# Computed values of maximum shift of a host atom, outward shift of the neighbours and defect formation energy for point defects in crystals that contain molybdenum

The following table holds calculated maximum shift of a host atom, outward shift of the neighbours and defect formation energy for 15 point defects in crystals that contain molybdenum. The calculations used rev-vdW-DF2 and were run in VASP 6.6.1.

```
crystal,crystal structure,defect,max. shift of a host atom (Å),mean outward shift of neighbours (Å),defect formation energy (eV)
MoAsI,P6_3mc,"I-on-Mo antisite, cell of 24 atoms",1.0,0.301,2.139
MoTe2,P6_3/mmc,"Te-on-Mo antisite, cell of 24 atoms",0.6,0.273,2.459
Mo2Te3Se,P3m1,"Se-on-Mo antisite (next to 3 Se and 3 Te), cell of 24 atoms",0.3,0.176,4.001
WMoTe2Se2,P3m1,"W-on-Te antisite (next to 3 Mo), cell of 24 atoms",0.2,-0.188,4.750
TiMoTe2S2,P3m1,"Mo-on-Te antisite (next to 3 Mo), cell of 24 atoms",0.2,-0.156,4.097
Mo2Se3S,Imm2,"Mo vacancy (next to 2 S and 4 Se), cell of 23 atoms",0.2,-0.056,5.555
WMoTe3S,P3m1,"S-on-W antisite, cell of 24 atoms",0.2,0.103,3.867
WMoTeSe3,P3m1,"W-on-Se antisite (site 3 of 3), cell of 24 atoms",0.1,-0.141,5.632
Mo2SeS3,P-6m2,"Mo-on-Se antisite, cell of 36 atoms",0.1,-0.105,4.516
WMoSe2S2,P-6m2,"Mo-on-S antisite, cell of 24 atoms",0.1,-0.073,5.438
TaMo3Se4S4,P3m1,"Se vacancy (site 1 of 4), cell of 35 atoms",0.0,-0.013,2.820
VMoSe2S2,P-6m2,"V vacancy, cell of 23 atoms",0.0,0.036,3.469
WMo3SeS7,Cm,"S vacancy (site 6 of 7), cell of 23 atoms",0.0,-0.036,3.431
TaReMo2S8,Pmm2,"Ta-on-Mo antisite (site 2 of 2), cell of 24 atoms",0.0,0.024,-0.437
WMo3Te8,P-6m2,"W-on-Mo antisite (site 1 of 2), cell of 36 atoms",0.0,0.004,0.599
```

No crystal here exceeds the I-on-Mo antisite in MoAsI in outward shift of the neighbours, and none falls below the W-on-Te antisite in WMoTe2Se2. A higher defect formation energy is, for the most part, accompanied by a smaller outward shift of the neighbours. The Se-on-Mo antisite in Mo2Te3Se and the Se vacancy in TaMo3Se4S4 depart from this pattern. The defect formation energy is higher for the Se-on-Mo antisite in Mo2Te3Se (4.001 eV) than for the Se vacancy in TaMo3Se4S4 (2.820 eV), yet the outward shift of the neighbours of the Se-on-Mo antisite in Mo2Te3Se, at 0.176 Å, is larger than the -0.013 Å found for the Se vacancy in TaMo3Se4S4. Averaged over the 9 crystals that contain selenium, the outward shift of the neighbours is -0.044 Å. Over the remaining crystals it is 0.091 Å.